**Density, minimum optical phonon frequency and volume per atom for a set of crystals that contain strontium**

For each of 14 crystals that contain strontium, the table lists the density, minimum optical phonon frequency and volume per atom. These are computed values, obtained with MACE-MPA-0 as implemented in MACE.

```
crystal      structure  density (g/cm³)  min. optical phonon at Γ (cm⁻¹)  volume per atom (Å³)
SrCaPI            Pmm2              2.7                               50                  43.1
Sr4Bi2PN          Amm2              5.3                              -95                  31.6
SrSi2           I4/mmm              2.8                              173                  28.1
BaSrZn2Ge2       P-6m2              5.1                               61                  26.9
BaSrAl8           Cmmm              3.2                               70                  22.9
Sr2TiRuS6         I4/m              4.1                             -162                  20.8
Sr2TaS2O2         Imm2              5.4                              -73                  19.8
Sr2ZrHfO6         Amm2              6.2                               19                  14.6
Sr7CaHf8O24      Pm-3m              7.2                             -176                  14.1
Sr2Ir2O5        P4/mmm              8.5                             -190                  13.9
NaSrSn2O6         Cmmm              5.5                              -37                  13.5
Sr2HfTiO6       P4/mcc              6.3                             -251                  13.1
SrCaRu2O6       P4/mmm              5.7                             -108                  12.4
SrTiO3          I4/mcm              5.0                             -126                  12.2
```

As a rule, the density is lower where the minimum optical phonon frequency is higher, though the rule is not strict. One exception is Sr2ZrHfO6. Its minimum optical phonon frequency is higher than that of Sr2TiRuS6 (19 cm⁻¹ against -162 cm⁻¹), and still its density, at 6.2 g/cm³, is higher than that of Sr2TiRuS6, at 4.1 g/cm³. The density ranges from 2.7 g/cm³ for SrCaPI to 8.5 g/cm³ for Sr2Ir2O5.

Read the phonon frequencies in the table with care. A negative value denotes an imaginary frequency, and this tells us that the structure is not stable in this form. These calculations say nothing about whether all of the crystals can be made, and several of them exist only on paper.